**Results for films that contain copper: surface energy and mean nearest-neighbour distance**

Listed below are the surface energy and mean nearest-neighbour distance of 16 films that contain copper. The numbers come from calculations with PET-OMat-S as the method and UPET as the code.

| crystal | crystal structure | film | surface energy (J/m²) | mean nearest-neighbour distance (Å) |
|---|---|---|---|---|
| Ni2CuRu2(001) | C2/m | 16.1 Å | 3.041 | 2.496 |
| CoNi2Cu(110) | P4mm | 5.3 Å | 2.273 | 2.447 |
| Co2Cu(110) | I4/mmm | 7.2 Å | 2.198 | 2.406 |
| ZrCuSi2(100) | P4/nmm | 5.5 Å | 1.825 | 2.485 |
| TaAlCu2(110) | P4/mmm | 8.1 Å | 1.776 | 2.544 |
| Zn2Cu5(001) | C2/m | 5.8 Å | 1.537 | 2.486 |
| NiCu2(111) | fluorite | 9.5 Å | 1.178 | 2.326 |
| Al2Cu(010) | Cmcm | 17.5 Å | 1.093 | 2.662 |
| SrCu4As2(10-10) | R-3m | 4.9 Å | 0.918 | 2.503 |
| YCuAs2(100) | P4/nmm | 3.9 Å | 0.894 | 2.572 |
| Al2GaCu2(11-20) | P3m1 | 8.2 Å | 0.892 | 2.490 |
| Al3InCu2(110) | Fmm2 | 8.8 Å | 0.834 | 2.544 |
| Mg2Cu2SnSb(100) | Pmn2_1 | 6.5 Å | 0.821 | 2.624 |
| Cu2O(111) | Pn-3m | 4.9 Å | 0.812 | 1.842 |
| CuS(001) | Cmcm | 13.7 Å | 0.593 | 2.208 |
| InCuSe2(110) | I-42d | 10.2 Å | 0.321 | 2.451 |

The largest mean nearest-neighbour distance in this set belongs to Al2Cu(010) (2.662 Å) and the smallest to Cu2O(111) (1.842 Å). The surface energy and the mean nearest-neighbour distance show no clear relation in this table. Close agreement in surface energy between Mg2Cu2SnSb(100) and Cu2O(111), at 0.821 J/m² and 0.812 J/m², is not matched in mean nearest-neighbour distance, which comes to 2.624 Å and 1.842 Å respectively.